Computed formation energy and density for crystals of space group I4/mmm

This memo covers 6 crystals of space group I4/mmm. Their formation energy and density come from PET-MAD-S 1.6 calculations run in UPET 0.3.1 and are given in the table that follows.

```
crystal,formation energy (eV/atom),density (g/cm³)
Ca2ZnN2,-0.89,3.6
Mg2ZnN2,-0.66,4.0
Sc4AlN5,-2.01,4.3
Sr2ZnN2,-0.76,4.7
CdCu2,0.05,9.2
Hf4RuN5,-1.47,12.9
```

No clear trend links formation energy to density in this set of crystals. The formation energy spans a range from −2.01 eV/atom for Sc4AlN5 up to 0.05 eV/atom for CdCu2. Take Mg2ZnN2 −0.66 eV/atom, Ca2ZnN2 −0.89 eV/atom, Sr2ZnN2 −0.76 eV/atom. One element steps down its group each time, but the formation energy shows no steady trend.